# Point defects in crystals that contain zirconium: maximum gap near the Fermi level and maximum shift of a host atom

This table collects calculated values for 12 point defects in crystals that contain zirconium. The properties shown are maximum gap near the Fermi level and maximum shift of a host atom, and every value comes from PBE calculations in the unnamed plane-wave code.

| crystal | crystal structure | defect | max. gap near the Fermi level (eV) | max. shift of a host atom (Å) |
|---|---|---|---|---|
| ZrCoBi | half-Heusler | Co vacancy, cell of 47 atoms | 0.8 | 0.034 |
| Zr3Hf3N4O6 | Cm | O vacancy (site 2 of 6), cell of 31 atoms | 1.8 | 0.072 |
| Ba3Zr2O7 | I4/mmm | O vacancy (site 3 of 3), cell of 23 atoms | 2.5 | 0.107 |
| ZrTi3O8 | C222 | H interstitial, cell of 37 atoms | 2.6 | 0.281 |
| ZrHfO4 | Pc | Hf interstitial, cell of 25 atoms | 2.2 | 0.283 |
| Ba2ZrSnO6 | Fm-3m | O vacancy, cell of 39 atoms | 2.4 | 0.385 |
| ZrHfTi2O8 | P2 | H interstitial, cell of 37 atoms | 3.0 | 0.432 |
| Zr2N2O | P2_1/m | O vacancy, cell of 39 atoms | 0.7 | 0.502 |
| ZrO2 | P2_1/c | Zr interstitial, cell of 25 atoms | 2.5 | 0.527 |
| ZrSnSe4 | – | Sn vacancy, sheet, cell of 35 atoms | 0.3 | 0.959 |
| ZrZnF6 | Fm-3m | F interstitial, cell of 33 atoms | 5.7 | 1.532 |
| ZrSi2N4 | Pm | Si interstitial, cell of 29 atoms | 0.5 | 1.672 |

If we compare the maximum gap near the Fermi level with the maximum shift of a host atom, no clear pattern appears. Knowing one of them here does not tell us much about the other.